Computed densities of states near the Fermi level for a set of crystals that contain tantalum

Calculated values of the densities of states near the Fermi level are presented for 16 crystals that contain tantalum. The calculations were carried out with SIESTA 5.4.2 at the PBE level. Structural relaxation was carried out beforehand at the PBEsol level. The mean atomic mass is not a calculated quantity but follows directly from the chemical formula.

| crystal | DOS within 0.2 eV of the Fermi level (states/eV per atom) | mean atomic mass (u) |
|---|---|---|
| CaTaNb2O6 (Amm2) | 0.28 | 50.28 |
| TiTa2Si6 (C222) | 0.23 | 64.25 |
| TaNb3N4 (Imm2) | 0.20 | 64.46 |
| TaMn3Zn4 (Cmmm) | 0.63 | 75.91 |
| Sc2Ta2Al3 (P6/mmm) | 0.58 | 76.11 |
| TiTaC (R3m) | 0.67 | 80.28 |
| Ta2NbC3 (P-3m1) | 0.31 | 81.81 |
| TaNiSiGe (Pmn2_1) | 0.67 | 85.09 |
| HfTaC2 (P4/mmm) | 0.26 | 95.87 |
| Ti2TaNbRu4 (P4/mmm) | 0.71 | 96.73 |
| TaCu (R-3m) | 0.75 | 122.25 |
| Ta2C (R-3m) | 0.60 | 124.64 |
| TaWC (P3m1) | 0.32 | 125.60 |
| Ta3Ru2 (P4/mmm) | 0.95 | 149.00 |
| Ta4Ag (I4/mmm) | 1.06 | 166.33 |
| HfTa (Cm) | 1.40 | 179.72 |

HfTa shows the highest density of states near the Fermi level of the set (1.40 states/eV per atom). At the other end lies TaNb3N4, with 0.20 states/eV per atom. On the whole, the data show a positive tendency, with a higher density of states near the Fermi level mostly found alongside a higher mean atomic mass. Comparing HfTaC2 with TaMn3Zn4 illustrates a departure from the trend. With a mean atomic mass of 95.87 u against 75.91 u, HfTaC2 might be expected to follow the pattern, yet its density of states near the Fermi level of 0.26 states/eV per atom is lower than the 0.63 states/eV per atom found for TaMn3Zn4. Averaged over the 4 crystals that contain niobium, the density of states near the Fermi level is 0.38 states/eV per atom. For the other crystals the mean is 0.68 states/eV per atom.